The values of net spin moment per atom, longitudinal speed of sound and Debye temperature below were calculated, not measured. They cover 6 crystals that contain cobalt and were obtained with PBEsol in the unnamed code.

| crystal | net moment per atom (μB) | longitudinal speed of sound (km/s) | elastic Debye temperature (K) |
|---|---|---|---|
| CoW (R-3m) | 0.2 | 4.87 | 299.7 |
| Co2AuSn (P4/mmm) | 0.3 | 4.74 | 337.6 |
| Hf3VCo4 (Im-3m) | 0.6 | 4.72 | 328.9 |
| FeCoNi4Pt3 (Cm) | 0.9 | 5.18 | 392.9 |
| Mn4FeCo3 (P4/mmm) | 1.9 | 6.63 | 536.0 |
| Mn4Co3Pt (P4/mmm) | 2.1 | 5.85 | 463.2 |

Where the Debye temperature is higher, the net spin moment per atom is usually larger too. Co2AuSn and Hf3VCo4 go against the tendency. The Debye temperature is higher for Co2AuSn, at 337.6 K against 328.9 K. Its net spin moment per atom is still smaller, at 0.3 μB against 0.6 μB. For the net spin moment per atom, CoW marks the low end of the table and Mn4Co3Pt the high end.